### Crystals of space group Cm that contain arsenic: mean nearest-neighbour distance and density

The following 15 crystals of space group Cm that contain arsenic are listed with their mean nearest-neighbour distance and density, as calculated with PBE in the program VASP. Mean atomic masses are given for reference. They follow from the chemical formulas and are not results of the calculations.

```
crystal       mean nearest-neighbour distance (Å)  density (g/cm³)  mean atomic mass (u)
Bi5SbAs6                                     2.71              7.7                   135
In3SbAs2                                     2.71              5.3                   103
GaIn3Sb2As2                                  2.67              5.3                   101
BiAsSe4                                      2.60              5.9                   100
AlGaIn2SbAs3                                 2.58              5.0                    84
Ga3In3SbAs5                                  2.57              5.3                    87
AlIn5As4P2                                   2.57              4.9                    80
Ta2AsP                                       2.55             11.6                   117
GaIn4As2P3                                   2.54              4.8                    77
Ga2In4As3P3                                  2.52              4.9                    76
AlGa2In2As5                                  2.52              4.9                    77
Al3Ga5As8                                    2.48              4.5                    64
GaAlAs2                                      2.48              4.3                    62
AlIn2AsN2                                    2.15              5.7                    60
AlB4SbAs4                                    2.14              4.9                    49
```

Among these crystals, the density is highest for Ta2AsP and lowest for GaAlAs2, at 11.6 g/cm³ and 4.3 g/cm³ respectively. There is a tendency for a higher density to go with a higher mean atomic mass. One counterexample is AlIn2AsN2, whose density of 5.7 g/cm³ is higher than that of AlIn5As4P2 (4.9 g/cm³), although its mean atomic mass, 60 u, is lower than the 80 u of AlIn5As4P2. The lower density of AlIn5As4P2 comes from the room its atoms occupy. Its volume per atom is 27.4 Å³, compared with 17.5 Å³ for AlIn2AsN2, and this more than offsets the heavier atoms, because density is mean atomic mass over volume per atom. On average, the density is 4.9 g/cm³ for the 8 crystals that contain gallium and 6.6 g/cm³ for the rest.